Point defects in crystals that contain manganese: maximum atomic spin moment and gap between filled and empty levels

Below are 11 point defects in crystals that contain manganese. Their maximum atomic spin moment and gap between filled and empty levels were calculated using r2SCAN as implemented in VASP 6.6.1.

```
crystal     crystal structure                                      defect  max. spin moment of an atom (μB)  gap between filled and empty levels (eV)
Rb2MnCl6                Fm-3m                   O-doped, cell of 36 atoms                             3.074                                     0.000
MgMnCr4Se8              F-43m           Cr interstitial, cell of 29 atoms                             4.304                                     0.000
Ba3Mn2O8                 R-3m  Ba vacancy (6-fold site), cell of 25 atoms                             1.635                                     0.000
Mn2O3                    Ia-3                 O vacancy, cell of 39 atoms                             3.986                                     0.016
MnSb2F12                    –                             16.7% Sn, sheet                             4.571                                     0.065
MnS                     I-4m2            N interstitial, cell of 33 atoms                             4.291                                     0.291
MnCO3                    R-3c            F interstitial, cell of 41 atoms                             4.583                                     0.389
MnGa2Se4                  I-4                                      10% Ge                             4.381                                     0.534
ZrMnO3                    R3c                Mn vacancy, cell of 39 atoms                             4.473                                     0.681
MnCdSe2                    Cm         Mn-on-Cd antisite, cell of 32 atoms                             4.400                                     1.388
MnSnO3                    R-3                 O vacancy, cell of 39 atoms                             4.526                                     1.468
```

The gap between filled and empty levels generally follows the maximum atomic spin moment: where one is larger, the other is usually larger. The tendency does not hold for MnSb2F12 with 16.7% Sn against MnGa2Se4 with 10% Ge: the maximum atomic spin moment is larger for MnSb2F12 with 16.7% Sn (4.571 μB against 4.381 μB), whereas its gap between filled and empty levels is smaller (0.065 eV against 0.534 eV). The maximum atomic spin moment ranges from 1.635 μB for the Ba vacancy in Ba3Mn2O8 to 4.583 μB for the F interstitial in MnCO3. For the Mn vacancy in ZrMnO3 and the O vacancy in MnSnO3 the maximum atomic spin moment is almost equal (4.473 μB, 4.526 μB), whereas the gap between filled and empty levels is 0.681 eV for one and 1.468 eV for the other.